**Young's modulus, Poisson's ratio, Drude plasma energy and density of states near the Fermi level: results for crystals that contain tungsten**

For 11 crystals that contain tungsten, we calculated Young's modulus, Poisson's ratio, Drude plasma energy and density of states near the Fermi level with PBEsol in the unnamed code. The results are in the table.

```
crystal           Young's modulus (GPa)  Poisson's ratio  Drude plasma energy (eV)  DOS within 0.2 eV of the Fermi level (states/eV per atom)
W2Si3Ge (P4mm)                      434             0.17                     2.772                                                      0.119
WMoSi2Ge2 (P4mm)                    398             0.18                     2.512                                                      0.148
W2SiGe (P-6m2)                      298             0.28                     3.733                                                      0.324
Ta2VWC2 (P3m1)                      360             0.28                     4.386                                                      0.399
TiWN (Pmn2_1)                       394             0.27                     4.664                                                      0.490
WMoC (Pmn2_1)                       446             0.28                     5.986                                                      0.529
AlRhRuW (P4mm)                      342             0.28                     6.042                                                      0.592
Ti2Ru3W (P4/mmm)                    299             0.31                     4.885                                                      0.638
TiAlW2 (P4/mmm)                     224             0.30                     4.991                                                      0.682
VWCS (R3m)                          235             0.32                     5.468                                                      0.746
AlRu2W (Heusler)                    162             0.40                     4.062                                                      0.973
```

Where the Young's modulus is higher, the Poisson's ratio is usually lower. Not all crystals follow this. WMoC has a higher Young's modulus than TiWN, 446 GPa against 394 GPa. Its Poisson's ratio, 0.28, is still higher than the 0.27 of TiWN. The Young's modulus is highest for WMoC, with 446 GPa, and lowest for AlRu2W, with 162 GPa. The 3 crystals that contain aluminium have a mean Young's modulus of 243 GPa. For the others, the mean is 358 GPa.